Calculated values of ionisation energy, surface energy, electron affinity and minimum direct gap are given below for 6 films with (110) faces. All were obtained with LDA in GPAW.

| crystal | crystal structure | film | ionisation energy (eV) | surface energy (J/m²) | electron affinity (eV) | minimum direct gap (eV) |
|---|---|---|---|---|---|---|
| KNaH2(110) | P4/mmm | 10.3 Å | 3.892 | 0.162 | 1.3 | 2.8 |
| InAs(110) | zinc blende | 6.4 Å | 5.085 | 0.685 | 4.8 | 0.8 |
| CdTe(110) | zinc blende | 9.1 Å | 5.421 | 0.353 | 4.1 | 1.4 |
| ZrHfO4(110) | I4_1/a | 3.5 Å | 6.319 | 1.204 | 2.7 | 3.7 |
| Ta2O5(110) | Cmmm | 3.7 Å | 7.046 | 0.792 | 4.2 | 2.8 |
| CdF2(110) | fluorite | 11.2 Å | 7.640 | 0.748 | 4.8 | 3.1 |

Crystals with a higher surface energy tend to have a higher ionisation energy as well, though not without exceptions. One departure from this is found for ZrHfO4(110) compared with CdF2(110). The surface energy is higher for ZrHfO4(110) (1.204 J/m² against 0.748 J/m²), but the ionisation energy is lower (6.319 eV against 7.640 eV).